Table of net spin moment per atom and density of states near the Fermi level for crystals of four elements

The data cover 7 crystals of four elements. For each one the table gives the net spin moment per atom and density of states near the Fermi level. We calculated them with SCAN, using VASP 6.6.1. Structure relaxation was done with LDA prior to the calculations listed here.

```
crystal     structure  net moment per atom (μB)  DOS within 0.2 eV of the Fermi level (states/eV per atom)
FeCoNi4Pt2       Pmmm                     1.166                                                        0.8
Mn6ZnAgN2      P4/mmm                     1.839                                                        0.6
Fe2CoNiB2        Fmm2                     0.976                                                        0.5
Mn6ZnAuN2      P4/mmm                     1.863                                                        0.5
CaRu2PbO6       I-42m                     0.365                                                        0.5
MnCdSb2S2          Pm                     0.473                                                        0.4
La2AlFeO6      P4/mmm                     0.100                                                        0.2
```

As a rule of thumb, a larger net spin moment per atom comes with a higher density of states near the Fermi level in this table. Some crystals do not follow it. Mn6ZnAuN2 is an exception. Its net spin moment per atom is larger than that of FeCoNi4Pt2 (1.863 μB against 1.166 μB). Yet its density of states near the Fermi level is lower: 0.5 states/eV per atom against 0.8 states/eV per atom. Mn6ZnAuN2 has the largest net spin moment per atom in the table, 1.863 μB. La2AlFeO6 has the smallest net spin moment per atom, 0.100 μB. Mean net spin moment per atom: 1.392 μB for the 3 crystals that contain manganese, 0.652 μB for the others.